**Data set: Poisson's ratio and formation energy of crystals of three elements**

The table below collects the Poisson's ratio and formation energy for 13 crystals of three elements. Every value comes from a PET-OMat-S calculation carried out in UPET.

```json
[
  {"crystal": "GePb6C", "structure": "Cm", "Poisson's ratio": 0.3780, "formation energy (eV/atom)": 0.44},
  {"crystal": "HfTiN2", "structure": "P-3m1", "Poisson's ratio": 0.2725, "formation energy (eV/atom)": -1.48},
  {"crystal": "TiCrSe2", "structure": "P-3m1", "Poisson's ratio": 0.2346, "formation energy (eV/atom)": -0.68},
  {"crystal": "Ba4SeS3", "structure": "Pm-3m", "Poisson's ratio": 0.2559, "formation energy (eV/atom)": -2.07},
  {"crystal": "NiIrRu", "structure": "I4mm", "Poisson's ratio": 0.2635, "formation energy (eV/atom)": 0.05},
  {"crystal": "KVSe2", "structure": "R3m", "Poisson's ratio": 0.3442, "formation energy (eV/atom)": -0.87},
  {"crystal": "GeSn5C4", "structure": "Imm2", "Poisson's ratio": 0.2291, "formation energy (eV/atom)": 0.72},
  {"crystal": "Ti2AlAg", "structure": "I4/mmm", "Poisson's ratio": 0.3450, "formation energy (eV/atom)": -0.17},
  {"crystal": "MnAlCo2", "structure": "P4/mmm", "Poisson's ratio": 0.2758, "formation energy (eV/atom)": -0.35},
  {"crystal": "CsCuCl3", "structure": "cubic perovskite", "Poisson's ratio": 0.2830, "formation energy (eV/atom)": -1.26},
  {"crystal": "Y2GaAg", "structure": "P4/mmm", "Poisson's ratio": 0.3314, "formation energy (eV/atom)": -0.48},
  {"crystal": "Mn2AlAu", "structure": "Pmmm", "Poisson's ratio": 0.2655, "formation energy (eV/atom)": -0.14},
  {"crystal": "Ta8Ni3Pt", "structure": "P422", "Poisson's ratio": 0.3317, "formation energy (eV/atom)": -0.29}
]
```

The formation energy is highest for GeSn5C4, with 0.72 eV/atom, and lowest for Ba4SeS3, with -2.07 eV/atom. There is no evident connection between the Poisson's ratio and the formation energy of the crystals listed here. HfTiN2 and MnAlCo2 have nearly the same Poisson's ratio, 0.2725 and 0.2758, but clearly different formation energies, -1.48 eV/atom and -0.35 eV/atom.